# Calculated volume per atom and Poisson's ratio of crystals that contain arsenic

Here are 18 crystals that contain arsenic, each with its volume per atom and Poisson's ratio as calculated with PBE+D3(BJ) in VASP.

```
crystal           volume per atom (Å³)  Poisson's ratio
Mg2AsI (R3m)                      30.6           0.3343
CuAsPCl (P3m1)                    18.2           0.3336
ZnCdAsI (P3m1)                    29.2           0.3277
InBAsN (P-6m2)                    18.3           0.3224
LaAsI6 (R3)                       40.9           0.2844
PtAs2 (Pa-3)                      17.9           0.2520
LiAsI4 (C2/m)                     32.3           0.2489
Be2AsI (P3m1)                     21.1           0.2461
As2Te2ICl (P3m1)                  28.5           0.2434
As2Te2Se (R3m)                    25.2           0.2410
SbAsTeSe2 (R3m)                   25.7           0.2360
Sb2AsPO8 (Pm)                     14.3           0.2340
ScAsTeSe2 (R3m)                   24.0           0.2229
MoAsBr (R3m)                      19.7           0.2220
As2Te3 (C2/m)                     27.4           0.2065
AsPTe3 (C2/m)                     26.2           0.2004
SbAsI3Cl3 (P3)                    34.6           0.1931
As2S3 (C2/m)                      20.5           0.1901
```

The Poisson's ratio is highest for Mg2AsI (0.3343) and lowest for As2S3 (0.1901). In this set, the Poisson's ratio and the volume per atom seem to vary independently of each other. The Poisson's ratio of LiAsI4 (0.2489) is close to that of Be2AsI (0.2461). Their volume per atom, however, differs clearly, at 32.3 Å³ against 21.1 Å³.